The elastic constant C44 and volume per atom of crystals that contain nickel

For 13 crystals that contain nickel, we calculated the elastic constant C44 and volume per atom with SevenNet-l3i5, using SevenNet, and gathered the results in the table.

```
crystal             C44 (GPa)  volume per atom (Å³)
MnCoNi6 (P4/mmm)       126.08                11.066
Al4CoNiRh2 (I4mm)       73.18                12.853
Fe3Ni3Pt2 (P-4m2)       71.43                12.299
GaNiCuPd (F-43m)        65.92                13.084
Ni3Au (R-3m)            53.36                13.161
Sr2NiReO6 (Fm-3m)       49.22                12.619
Ni3PtSi2Ge2 (P4mm)      39.10                13.335
NiIrRu2Si8 (R3m)        37.35                14.731
Co2Ni2SiGe (P3m1)       36.83                11.215
Co2NiIrSi8 (R3m)        27.47                13.560
LiAlNi4Se8 (F-43m)      26.17                19.458
Ni2NCl (P4_2)           18.14                14.138
Ni3Cu3Se5S (P3m1)        6.70                18.469
```

A higher elastic constant C44 mostly comes with a smaller volume per atom. Not every crystal fits. GaNiCuPd has an elastic constant C44 of 65.92 GPa and Co2Ni2SiGe one of 36.83 GPa, so the elastic constant C44 of GaNiCuPd is higher. Yet the volume per atom of GaNiCuPd is larger: 13.084 Å³ against 11.215 Å³. The comparison of NiIrRu2Si8 with Co2NiIrSi8 also goes against the trend. The elastic constant C44 of NiIrRu2Si8 is higher (37.35 GPa versus 27.47 GPa), while its volume per atom (14.731 Å³) is larger than that of Co2NiIrSi8 (13.560 Å³). NiIrRu2Si8 and Co2Ni2SiGe have nearly the same elastic constant C44, 37.35 GPa and 36.83 GPa, but clearly different volumes per atom: 14.731 Å³ against 11.215 Å³.